We calculated the band gaps of 16 crystals that contain bromine. The method was rSCAN, and the runs were done in GPAW. One point on the geometry. The structures come from an earlier relaxation with r2SCAN. Keep in mind that the mean atomic mass is not computed. It is fixed by the formula.

```
crystal,mean atomic mass (u),band gap (eV)
Cu2HgBr4 (I-42m),92,0.4
CsHgBr3 (cubic perovskite),115,0.0
CsGeI2Br (Pmmm),108,1.8
Ag3SBr (R3),87,0.9
Zn2AsBr (R-3m),71,0.0
Zn2BiBr (R-3m),105,0.0
CaBr2 (rutile),67,4.9
CsPbBr2Cl (P4/mmm),107,2.0
CsRbPdIBr5 (Imm2),95,0.4
CsPbI2Br (Pmmm),135,2.6
CsRbPdBr5Cl (Imm2),84,0.7
CsGeBr3 (cubic perovskite),89,0.7
CsCdBr3 (cubic perovskite),97,1.4
K2CuSbBr6 (Fm-3m),74,0.5
CsPbBr3 (cubic perovskite),116,2.0
Cs2TeBr6 (Fm-3m),97,2.2
```

Take the 3 crystals that contain lead as one group. Their band gap averages 2.2 eV. Everything else averages 1.1 eV. The band gap and the mean atomic mass do not track each other here. Knowing one tells you little about the other.

One caveat: these calculations say nothing about whether each crystal can be made. Some are only known on paper.